Using VASP at the PBE level, we obtain the volume per atom and maximum atomic spin moment for 13 crystals that contain manganese. The table below summarizes them. The column of mean atomic masses follows from the formulas and owes nothing to the calculations.

| crystal | structure | volume per atom (Å³) | max. spin moment of an atom (μB) | mean atomic mass (u) |
|---|---|---|---|---|
| Lu2Mn17C3 | R-3m | 11.8 | 1.7 | 60.00 |
| Mn8Hg4B | Fd-3m | 18.2 | 3.9 | 96.36 |
| La3Mn4Ni9B2 | P6/mmm | 14.3 | 3.3 | 65.91 |
| NaMn7O7F | P3m1 | 14.1 | 4.5 | 33.66 |
| Sc4Mn3Fe5 | P6_3/mmc | 14.0 | 1.7 | 51.99 |
| Mn4MoBP | Cmc2_1 | 11.1 | 2.6 | 51.07 |
| LaMnGe2 | I4_1/amd | 21.0 | 3.3 | 84.78 |
| Sr2Mn3Ge5 | Ibam | 19.9 | 3.2 | 70.32 |
| MnFePdPt | P4mm | 14.7 | 3.8 | 103.07 |
| Mn6AlIn | Pm-3 | 12.5 | 0.7 | 58.93 |
| Ca5Mn2Bi6 | Pbam | 31.5 | 3.9 | 120.32 |
| MnFeNi | Cm | 11.0 | 1.9 | 56.49 |
| Lu2MnIn8 | P4/mmm | 23.9 | 3.2 | 120.31 |

For the volume per atom, Ca5Mn2Bi6 marks the upper end of the table at 31.5 Å³, and MnFeNi marks the lower end at 11.0 Å³. Crystals with a larger volume per atom mostly have a higher mean atomic mass as well. NaMn7O7F and Lu2Mn17C3 depart from the trend. With a volume per atom of 14.1 Å³, NaMn7O7F exceeds Lu2Mn17C3 (11.8 Å³), yet the mean atomic mass of NaMn7O7F, 33.66 u, is lower than that of Lu2Mn17C3, 60.00 u. The tendency fails again for LaMnGe2 and MnFePdPt. LaMnGe2 has the larger volume per atom, 21.0 Å³ against 14.7 Å³, while its mean atomic mass of 84.78 u remains lower than the 103.07 u we find for MnFePdPt.